This file holds minimum direct gaps for 10 crystals that contain oxygen. The values come from PBE+D3 calculations run in SIESTA. Before these calculations, all structures had been relaxed with PBEsol. Unlike the other values, the mean atomic mass does not come from the calculations. It is fixed by the formula.

| crystal | structure | mean atomic mass (u) | minimum direct gap (eV) |
|---|---|---|---|
| NaLaAu4O8 | I-4 | 76.98 | 1.6 |
| CdSnO3 | R32 | 55.82 | 0.7 |
| MgZnO2 | P4/mmm | 30.42 | 2.9 |
| NaAgO | I4/mmm | 48.95 | 1.5 |
| SiO2 | P4_12_12 | 20.03 | 5.7 |
| Mg2ZnCdO4 | P-4m2 | 36.30 | 1.5 |
| KSbO3 | Fd-3m | 41.77 | 1.7 |
| MgO | rock salt | 20.15 | 4.7 |
| ZnSnO3 | R-3 | 46.42 | 1.7 |
| KSbO3 | R-3 | 41.77 | 3.1 |

The minimum direct gap is largest for SiO2 and smallest for CdSnO3. The values are 5.7 eV and 0.7 eV. Sorting by minimum direct gap roughly reverses the order by mean atomic mass. Crystals with a larger minimum direct gap mostly have a lower mean atomic mass. ZnSnO3 is an exception. Its minimum direct gap is larger than that of Mg2ZnCdO4 (1.7 eV against 1.5 eV). Yet its mean atomic mass is higher: 46.42 u against 36.30 u.